**Computed surface energy, work function and mean nearest-neighbour distance in films with (10-10) faces that contain silver**

This table holds the surface energy, work function and mean nearest-neighbour distance of 13 films with (10-10) faces that contain silver. All values were computed in VASP at the PBEsol level.

```
crystal	crystal structure	film	surface energy (J/m²)	work function (eV)	mean nearest-neighbour distance (Å)
LiAgF2(10-10)	R-3m	3.4 Å	0.8	4.91	1.91
InAgO2(10-10)	R-3m	5.7 Å	1.2	5.61	2.03
NiAg(10-10)	R-3m	5.4 Å	1.5	4.71	2.48
CoAg(10-10)	NiAs type	9.2 Å	1.0	4.78	2.49
Cu2Ag(10-10)	P-3m1	7.0 Å	1.4	4.58	2.50
MgAl2AgAu2(10-10)	P-3m1	7.8 Å	1.2	4.52	2.61
AgAuPd2Sn2(10-10)	P-3m1	4.0 Å	1.0	4.43	2.64
Ca3Ag3AsP2(10-10)	P-62m	6.0 Å	1.1	2.80	2.65
ScAgGe(10-10)	P-62m	3.9 Å	1.5	4.21	2.66
MgAg(10-10)	R-3m	5.2 Å	0.9	4.05	2.74
SrAg4Sb2(10-10)	R-3m	5.4 Å	0.8	4.07	2.80
Ag(10-10)	hcp	4.9 Å	1.0	4.43	2.82
In3Ag2(10-10)	P-3m1	4.1 Å	0.8	4.01	2.86
```

As a tendency, the crystals with the larger mean nearest-neighbour distances are those with the smaller work functions, with some exceptions. Compare Ag(10-10) and Ca3Ag3AsP2(10-10): the mean nearest-neighbour distance is 2.82 Å for Ag(10-10) and 2.65 Å for Ca3Ag3AsP2(10-10), while the work function is 4.43 eV and 2.80 eV. So here the larger mean nearest-neighbour distance goes with the larger work function.